The table lists the density, minimum direct gap and volume per atom of 9 crystals of space group F-43m that contain oxygen, calculated with PBE+U in VASP. Unlike the other columns, the mean atomic mass follows from the formula alone.

| crystal | density (g/cm³) | minimum direct gap (eV) | mean atomic mass (u) | volume per atom (Å³) |
|---|---|---|---|---|
| BaZrTiSnO6 | 5.900 | 2.65 | 49 | 13.82 |
| BaCaZrTiO6 | 5.030 | 2.59 | 41 | 13.62 |
| BaMgZrTiO6 | 4.899 | 1.34 | 40 | 13.45 |
| CsLiWO4 | 4.112 | 4.46 | 55 | 22.36 |
| CsLiMoO4 | 3.212 | 4.60 | 43 | 22.14 |
| CsLiCrO4 | 3.054 | 3.06 | 37 | 19.87 |
| GeCO4 | 2.642 | 2.76 | 25 | 15.57 |
| SiGeO4 | 2.331 | 3.79 | 27 | 19.56 |
| TiGeO4 | 2.113 | 4.05 | 31 | 24.17 |

Crystals with a larger minimum direct gap tend to have a larger volume per atom as well, though not without exception. CsLiMoO4 is an exception to this: its minimum direct gap is larger than that of TiGeO4 (4.60 eV against 4.05 eV), yet its volume per atom is smaller (22.14 Å³ against 24.17 Å³). TiGeO4 shows the largest volume per atom in the table (24.17 Å³). The smallest volume per atom belongs to BaMgZrTiO6 (13.45 Å³). Of the crystals listed, 3 contain zirconium. Their mean volume per atom is 13.63 Å³, while the others average 20.61 Å³.